Computed maximum zone-centre phonon frequency without LO shift, density and minimum optical phonon frequency in crystals that contain phosphorus

The table lists 20 crystals that contain phosphorus with their maximum zone-centre phonon frequency without LO shift, density and minimum optical phonon frequency, all calculated with r2SCAN+D4 in the unnamed plane-wave code.

| crystal | structure | max. phonon at Γ, no LO shift (cm⁻¹) | density (g/cm³) | min. optical phonon at Γ (cm⁻¹) |
|---|---|---|---|---|
| AgBiPI | R3m | 259.8 | 7.3 | 45.2 |
| Zn2GaPN4 | I-4 | 894.0 | 5.7 | 175.6 |
| GaIn2Sb2P | P3m1 | 308.0 | 5.4 | 36.7 |
| In2AsP | I-42d | 323.7 | 5.2 | 58.8 |
| In2AsP | P3m1 | 330.9 | 5.2 | 37.9 |
| In3AsP2 | I-4m2 | 325.3 | 5.1 | 56.8 |
| Ga2AsP | R3m | 361.9 | 4.8 | 72.9 |
| Ga2AsP | P3m1 | 378.7 | 4.8 | 55.2 |
| InP | wurtzite | 336.7 | 4.7 | 53.1 |
| AlGa3As2P2 | Cm | 438.6 | 4.4 | 69.9 |
| GaP | R-3m | 472.1 | 4.2 | 76.1 |
| Ga2BP3 | Imm2 | 699.1 | 4.0 | 112.2 |
| RbPF6 | R-3 | 807.1 | 3.4 | 69.1 |
| Al2AsP | P3m1 | 449.6 | 3.1 | 66.5 |
| Al4GaAsP4 | R3m | 481.9 | 3.0 | 60.6 |
| Al4AsP3 | Amm2 | 435.5 | 2.7 | 91.8 |
| SiBPN4 | R3 | 1402.8 | 2.6 | 194.1 |
| Al3BP4 | P-43m | 578.3 | 2.5 | 166.6 |
| B2PN | P-6m2 | 1366.6 | 2.1 | -202.8 |
| Li4PH | I4_1/a | 911.5 | 1.2 | 114.3 |

The density and the maximum zone-centre phonon frequency without LO shift tend to run against each other. A higher density usually comes with a lower maximum zone-centre phonon frequency without LO shift. This does not hold for Zn2GaPN4 against Al4AsP3. With 5.7 g/cm³ its density is higher than the 2.7 g/cm³ of Al4AsP3, but its maximum zone-centre phonon frequency without LO shift is higher: 894.0 cm⁻¹ compared with 435.5 cm⁻¹.

Negative entries in the phonon table are the usual way of writing imaginary frequencies. An imaginary frequency means the structure, as given, is not stable.